Point defects in crystals that contain niobium: distance to the site's neighbours and change in volume per atom

The table lists the distance to the site's neighbours and change in volume per atom of 9 point defects in crystals that contain niobium, calculated with PET-OMat-S in UPET.

| crystal | crystal structure | defect | mean distance to neighbours (Å) | change in volume (%) |
|---|---|---|---|---|
| Nb2C | CdI2 type | Bi-doped, cell of 27 atoms | 2.56 | 1.789 |
| Nb2AlMo2C3 | P6_3/mmc | 4.17% P | 2.36 | 1.280 |
| NbP | I4_1md | 10% Se | 2.61 | 0.991 |
| Nb3VN4 | P-6m2 | 25% C | 2.20 | 0.921 |
| Ta2NbN3 | Amm2 | 16.7% O | 2.27 | 0.673 |
| TiNbC2 | R-3m | W-doped, cell of 28 atoms | 2.18 | 0.102 |
| Nb6AlIn | Pm-3 | 8.33% Ta | 3.06 | −0.015 |
| Nb3Ir | Pm-3n | W-doped, cell of 32 atoms | 2.99 | −0.403 |
| NbBiO4 | P2/c | Mo-doped, cell of 24 atoms | 2.01 | −0.481 |

The largest distance to the site's neighbours belongs to Nb6AlIn with 8.33% Ta, at 3.06 Å, and the smallest distance to the site's neighbours to Mo-doped NbBiO4, at 2.01 Å. Sorting by distance to the site's neighbours does not sort the crystals by change in volume per atom in any clear way.